The minimum direct gap and effective electron mass reported here for 8 crystals that contain phosphorus are calculated values. I obtained them with LDA, as implemented in SIESTA 5.4.2, and list them in the table. All calculations start from structures that I relaxed previously with PBE. The mean atomic mass column requires no calculation, as it is determined by the formula of each crystal.

```
crystal,structure,minimum direct gap (eV),electron mass (mₑ),mean atomic mass (u)
Al2GaAsP2,P3m1,1.5,0.346,43
Al4Sb2AsP,P1,0.6,0.143,57
LiPC2O6,R32,2.7,2.095,16
AlIn5P6,Pm,0.7,0.062,66
Li5TiP3,C2/c,0.8,0.585,19
AlGa7As5P3,Cm,0.7,0.046,61
Al2GaP2N,Imm2,0.5,0.153,33
GaPO4,P3_121,4.3,0.545,27
```

The calculated minimum direct gap is smallest for Al2GaP2N, with 0.5 eV, and largest for GaPO4, with 4.3 eV. I observe a general tendency for the minimum direct gap to be larger in crystals whose effective electron mass is larger, with some exceptions. I find a departure from this tendency in Al2GaP2N and AlGa7As5P3. The effective electron mass is 0.153 mₑ for Al2GaP2N and 0.046 mₑ for AlGa7As5P3, so it is larger for Al2GaP2N, yet the minimum direct gap of Al2GaP2N, 0.5 eV, is smaller than the 0.7 eV of AlGa7As5P3. Splitting the table, the 5 crystals that contain aluminium average 0.8 eV in minimum direct gap, while the others average 2.6 eV.